# Elastic constant C13 and bulk modulus for a set of crystals of three elements

The table below lists the elastic constant C13 and bulk modulus of 8 crystals of three elements, all calculated with PET-MAD-S 1.6 in UPET.

| crystal | structure | C13 (GPa) | bulk modulus (GPa) |
|---|---|---|---|
| Hf2VN3 | P-3m1 | 168.0 | 248.0 |
| Al2CuAg | P3m1 | 68.6 | 98.2 |
| NbAl6W | P4/mmm | 50.0 | 135.1 |
| InAu3Sn4 | P-3m1 | 48.6 | 54.7 |
| GaCuTe2 | I-42d | 41.6 | 51.5 |
| Al3AsP2 | P3m1 | 36.3 | 75.4 |
| Ba2SbI | P4/mmm | 6.7 | 28.2 |
| Na3Li3Bi2 | P3m1 | 1.5 | 19.0 |

The highest bulk modulus in this table is that of Hf2VN3, 248.0 GPa, while the lowest is that of Na3Li3Bi2, 19.0 GPa. The elastic constant C13 and the bulk modulus tend to rise together in this table, although not without exception. Not every pair follows this. The bulk modulus of Al2CuAg (98.2 GPa) is lower than that of NbAl6W (135.1 GPa), even though Al2CuAg has a higher elastic constant C13, 68.6 GPa against 50.0 GPa.